### Computed distance to the site's neighbours, change in volume per atom and maximum gap near the Fermi level of selected point defects in crystals that contain nitrogen

The following distance to the site's neighbours, change in volume per atom and maximum gap near the Fermi level of 17 point defects in crystals that contain nitrogen come from calculations I ran in VASP with PBEsol.

| crystal | crystal structure | defect | mean distance to neighbours (Å) | change in volume (%) | max. gap near the Fermi level (eV) |
|---|---|---|---|---|---|
| Hf2SN2 | P6_3/mmc | As-doped, cell of 30 atoms | 2.9709 | 1.049 | 0.68 |
| Y2Sc2AlN5 | R3m | Sr-doped, cell of 30 atoms | 2.4910 | 1.427 | 0.20 |
| Y2Sc5InN8 | C222 | Cd-doped, cell of 32 atoms | 2.4289 | 1.105 | 0.65 |
| YInN2 | R-3m | C-doped, cell of 28 atoms | 2.3994 | 0.747 | 1.27 |
| Y2ScIn3N6 | C2 | 5.56% C | 2.3702 | 0.548 | 1.09 |
| CrH12IN4Cl2 | C2/m | Br-doped, cell of 40 atoms | 2.3656 | 0.868 | 2.14 |
| GaAl3N4 | P-43m | Se-doped, cell of 32 atoms | 2.3453 | 5.135 | 1.95 |
| YAl2InN4 | P3m1 | 25% O, +3% biaxial strain in the (0001) plane | 2.2464 | 1.921 | 0.21 |
| Sc3InN4 | Pmmm | Ga-doped, cell of 32 atoms | 2.2073 | -1.593 | 0.59 |
| InAlN2 | R3m | 12.5% C | 2.0594 | 1.540 | 0.76 |
| Ga3AlN4 | Cm | 16.7% Zn | 1.9848 | 0.424 | 1.96 |
| GaAlN2 | P-4m2 | C-doped, cell of 32 atoms | 1.9499 | 0.944 | 2.45 |
| GaN | Cmc2_1 | 12.5% C, −1.5% biaxial strain in the (11-20) plane | 1.9422 | 0.839 | 1.81 |
| AlGaInN3 | Imm2 | Si-doped, cell of 30 atoms | 1.7948 | -2.521 | 1.53 |
| AlGa5N6 | P3m1 | 6.67% Si | 1.7834 | 0.078 | 1.81 |
| AlBN2 | C222 | 12.5% Si, +3% biaxial strain in the (110) plane | 1.7732 | 1.847 | 2.46 |
| BN | wurtzite | C-doped, cell of 36 atoms | 1.5802 | 0.799 | 4.47 |

Where the distance to the site's neighbours is larger, the maximum gap near the Fermi level tends to be smaller. The tendency does not hold for C-doped YInN2 and Ga-doped Sc3InN4. Although C-doped YInN2 has the larger distance to the site's neighbours, 2.3994 Å compared with 2.2073 Å, its maximum gap near the Fermi level of 1.27 eV is larger than the 0.59 eV of Ga-doped Sc3InN4. Another case I noted: the distance to the site's neighbours of Br-doped CrH12IN4Cl2 is larger than that of Si-doped AlGaInN3 (2.3656 Å and 1.7948 Å), while its maximum gap near the Fermi level, at 2.14 eV, is larger than the 1.53 eV I obtained for Si-doped AlGaInN3.